Table of films with (001) faces with mean nearest-neighbour distance and surface energy

13 films with (001) faces, each with its mean nearest-neighbour distance and surface energy. The numbers come from my MACE-MPA-0 calculations in MACE.

| crystal | crystal structure | film | mean nearest-neighbour distance (Å) | surface energy (J/m²) |
|---|---|---|---|---|
| CoIr(001) | C2/m | 4.3 Å | 2.409 | 2.678 |
| Ti2N(001) | rutile | 7.5 Å | 1.997 | 2.584 |
| NbNi4P2(001) | P4_2/mnm | 5.3 Å | 2.301 | 2.015 |
| TiSi2(001) | Cmcm | 8.9 Å | 2.468 | 1.899 |
| Co2SiGe(001) | P2_1 | 9.0 Å | 2.285 | 1.727 |
| Cr2MoSi6(001) | C222 | 6.4 Å | 2.513 | 1.724 |
| Ti3Sn(001) | Cmcm | 7.1 Å | 2.850 | 1.466 |
| VO2(001) | rutile | 7.1 Å | 1.859 | 1.363 |
| TiAu2(001) | I4/mmm | 8.5 Å | 2.839 | 1.234 |
| Pd2SiGe(001) | P2_1/m | 6.3 Å | 2.478 | 1.016 |
| GaAu(001) | Pnma | 9.7 Å | 2.657 | 0.634 |
| Ge(001) | Pm-3m | 16.3 Å | 2.638 | 0.412 |
| PbTe(001) | rock salt | 12.9 Å | 3.094 | 0.138 |

Where the mean nearest-neighbour distance is larger, the surface energy is mostly lower. Compare CoIr(001) and VO2(001). The mean nearest-neighbour distance of CoIr(001) is larger (2.409 Å against 1.859 Å), but its surface energy, 2.678 J/m², is higher than that of VO2(001), 1.363 J/m². The mean nearest-neighbour distance ranges from 1.859 Å for VO2(001) to 3.094 Å for PbTe(001).